# Results for crystals that contain silicon: elastic constant C11, elastic constant C13 and bulk modulus

The following 9 crystals that contain silicon were calculated with PET-MAD-S 1.6 in UPET, and the table gives their elastic constant C11, elastic constant C13 and bulk modulus.

```
crystal,C11 (GPa),C13 (GPa),bulk modulus (GPa)
Y5Si3Ge (P6_3/mcm),136,30.3,63.0
Si5Ge6Sn3 (R3m),114,33.9,63.9
Si6GeSn (R3m),144,40.1,77.5
HfSiSe (P4/nmm),229,64.8,83.5
Si5Ge3SnC3 (P3m1),188,60.5,110.4
Zr4WSi5 (R-3m),191,113.8,131.0
MoSiGe (I4mm),349,70.5,176.1
ZnIr2Si2 (P-3m1),292,156.4,191.4
Si3N4 (P31c),407,122.3,224.5
```

A higher elastic constant C13 mostly goes with a higher bulk modulus in this set. HfSiSe and Si5Ge3SnC3 do not follow this tendency. HfSiSe has the higher elastic constant C13 (64.8 GPa against 60.5 GPa), but its bulk modulus (83.5 GPa) is lower than that of Si5Ge3SnC3 (110.4 GPa). Of the crystals listed, Si3N4 has the highest bulk modulus, at 224.5 GPa, and Y5Si3Ge the lowest, at 63.0 GPa.